Below are 9 crystals of space group Pm that contain nitrogen with their band gaps. The values come from r2SCAN+D3(BJ) calculations run in VASP. Before these calculations, the structures had been relaxed with PBE. The mean atomic mass is given for reference. It is derived from the formula, not computed. Whether all of these crystals can be made is not answered by such calculations. Some exist only on paper.

| crystal | band gap (eV) | mean atomic mass (u) |
|---|---|---|
| GaInAsN | 0.0 | 68.37 |
| AlGaAsN | 0.0 | 46.41 |
| GaSbAsN | 0.0 | 70.10 |
| Si2GeN4 | 3.9 | 26.40 |
| Si2GeSn3N8 | 1.4 | 42.64 |
| In4SbAs2N | 0.0 | 93.11 |
| ZnAl6SnN8 | 2.7 | 28.63 |
| Al2BAsN4 | 1.6 | 24.47 |
| SiGe5N8 | 2.8 | 35.95 |

The mean atomic mass mostly runs against the band gap. A larger band gap usually comes with a lower mean atomic mass. Compare SiGe5N8 with Al2BAsN4. With 2.8 eV against 1.6 eV, SiGe5N8 has the larger band gap. Its mean atomic mass, however, is higher, at 35.95 u against 24.47 u. Crystals that contain arsenic, 5 in all, average 0.3 eV in band gap, against 2.7 eV for the rest.